What follows is a table of density of states near the Fermi level, formation energy and volume per atom for 17 crystals of three elements, computed with GPAW 26.7.0 at the PBEsol level.

```
crystal,structure,DOS within 0.2 eV of the Fermi level (states/eV per atom),formation energy (eV/atom),volume per atom (Å³)
Zr2SiC,R-3m,0.338,-0.804,15.7
Ti3Pb2S2,R-3m,0.794,-0.664,20.0
CdCuO2,P4/mmm,0.582,-0.621,11.2
ZrRu2Sn,Heusler,0.114,-0.608,16.3
Hg3NF3,Pm-3m,0.104,-0.577,15.6
LuNi2Sn,Heusler,0.643,-0.539,15.7
Ta3Si5Ge,C2,0.346,-0.525,14.6
Co2AsP,Pmn2_1,0.534,-0.518,12.0
CdSnS2,P4/mmm,0.188,-0.490,21.4
BaSrSi4,P2/m,0.282,-0.407,23.8
Al3NiCu2,P-3m1,0.207,-0.369,12.5
NiTeSe,P3m1,0.482,-0.305,19.3
RuMo3N4,P-6m2,0.527,-0.258,9.9
CuAgSn2,Pmma,0.358,-0.025,20.4
SbTe3H,R-3,0.475,0.194,24.8
SiPb2C,Cm,0.352,0.503,21.3
TaSi3C4,Pm,0.225,0.626,15.5
```

The formation energy ranges from -0.804 eV/atom for Zr2SiC up to 0.626 eV/atom for TaSi3C4. In this table, the volume per atom and the formation energy show no clear relation to each other. Ti3Pb2S2 and CuAgSn2 have nearly the same volume per atom, 20.0 Å³ and 20.4 Å³, but clearly different formation energies, -0.664 eV/atom and -0.025 eV/atom. The mean formation energy is 0.108 eV/atom among the 3 crystals that contain carbon and -0.408 eV/atom among the rest.